The values in the table are not measured but calculated: lattice parameter a and band gap for 13 crystals of space group Fm-3m that contain chlorine, obtained with PBEsol in SIESTA. The mean atomic mass is not a result of the calculations. It follows directly from the chemical formula.

<table>
<tr><th>crystal</th><th>a (Å)</th><th>band gap (eV)</th><th>mean atomic mass (u)</th></tr>
<tr><td>Cs2KYCl6</td><td>11.03</td><td>5.09</td><td>61</td></tr>
<tr><td>Cs2LiYCl6</td><td>10.34</td><td>4.77</td><td>57</td></tr>
<tr><td>Rb2LaAgCl6</td><td>10.82</td><td>3.54</td><td>63</td></tr>
<tr><td>Cs2TeCl6</td><td>10.44</td><td>2.40</td><td>67</td></tr>
<tr><td>Tl2SnCl6</td><td>9.85</td><td>1.90</td><td>82</td></tr>
<tr><td>Cs2GeCl6</td><td>10.15</td><td>1.81</td><td>61</td></tr>
<tr><td>Rb2AgBiCl6</td><td>10.67</td><td>1.61</td><td>70</td></tr>
<tr><td>Cs2PbCl6</td><td>10.35</td><td>0.89</td><td>76</td></tr>
<tr><td>Rb2WCl6</td><td>9.85</td><td>0.00</td><td>63</td></tr>
<tr><td>Cs2NaVCl6</td><td>10.22</td><td>0.00</td><td>55</td></tr>
<tr><td>Rb2NbCl6</td><td>9.78</td><td>0.00</td><td>53</td></tr>
<tr><td>K2PbClF6</td><td>9.41</td><td>0.00</td><td>43</td></tr>
<tr><td>Cs2PbClF6</td><td>9.58</td><td>0.00</td><td>62</td></tr>
</table>

Compare Cs2LiYCl6 with Cs2PbCl6. Their lattice parameters a are almost equal, 10.34 Å and 10.35 Å, while their band gaps differ clearly: 4.77 eV against 0.89 eV. On the whole, a larger lattice parameter a goes with a larger band gap in this table. Check Rb2AgBiCl6 and Cs2LiYCl6 for yourself. Rb2AgBiCl6 has the larger lattice parameter a (10.67 Å, against 10.34 Å for Cs2LiYCl6), yet its band gap (1.61 eV) is smaller than that of Cs2LiYCl6 (4.77 eV). Averaged over the 3 crystals that contain lead, the band gap is 0.30 eV, against 2.11 eV for the remaining crystals. With PBEsol, calculated band gaps usually fall below the measured values. It is worth remembering that calculations like these do not show which of the crystals can be made. Some exist only on paper.